For 15 point defects in crystals that contain tin, the change in volume per atom and distance to the site's neighbours given below were calculated with PBEsol using VASP.

| crystal | crystal structure | defect | change in volume (%) | mean distance to neighbours (Å) |
|---|---|---|---|---|
| Zn2SiSnN4 | Pc | 12.5% Al | 0.2 | 1.91 |
| K2Mg5Sn3 | I4/mmm | 20% Au | −1.9 | 3.15 |
| SnGeSiC | R3m | Sb-doped, cell of 28 atoms | 0.7 | 2.28 |
| Zn2Sn3O8 | P6_3mc | Sb-doped, cell of 26 atoms | 4.9 | 2.20 |
| ScCo2Sn | Heusler | Hf-doped, cell of 32 atoms | 0.3 | 2.63 |
| Si2Ge3SnN8 | R3m | Al-doped, cell of 28 atoms | 1.1 | 2.01 |
| SiGeSn2O8 | I-4 | 12.5% Cl | 37.9 | 2.46 |
| Sn3N4 | P6_3/m | C-doped, cell of 28 atoms | 1.3 | 2.10 |
| Cu3Au3Sn5Bi | P3m1 | 11.1% Ag | 0.0 | 2.84 |
| Cu2ZnSnSe4 | I-42m | Cl-doped, cell of 32 atoms | 0.6 | 2.58 |
| Cs2SnI6 | Fm-3m | Ga-doped, cell of 36 atoms | −1.8 | 2.78 |
| Ta6GeSn | Pm-3 | As-doped, cell of 32 atoms | −0.1 | 2.89 |
| Sn2TeSe | R-3m | 14.3% As | −0.3 | 2.89 |
| Ta6SnPb | Pm-3 | Ga-doped, cell of 32 atoms | −1.1 | 2.86 |
| ZrHf2SnO8 | Pmmm | La-doped, cell of 24 atoms | 4.6 | 2.30 |

The distance to the site's neighbours ranges from 1.91 Å for Zn2SiSnN4 with 12.5% Al to 3.15 Å for K2Mg5Sn3 with 20% Au. A larger change in volume per atom tends to go with a smaller distance to the site's neighbours in this table. SiGeSn2O8 with 12.5% Cl and Zn2SiSnN4 with 12.5% Al go against this tendency: SiGeSn2O8 with 12.5% Cl has the larger change in volume per atom (37.9 % against 0.2 %), yet its distance to the site's neighbours, 2.46 Å, is larger than that of Zn2SiSnN4 with 12.5% Al, 1.91 Å. Of the crystals listed, 3 contain nitrogen. Their mean distance to the site's neighbours is 2.01 Å, compared with 2.65 Å for the others.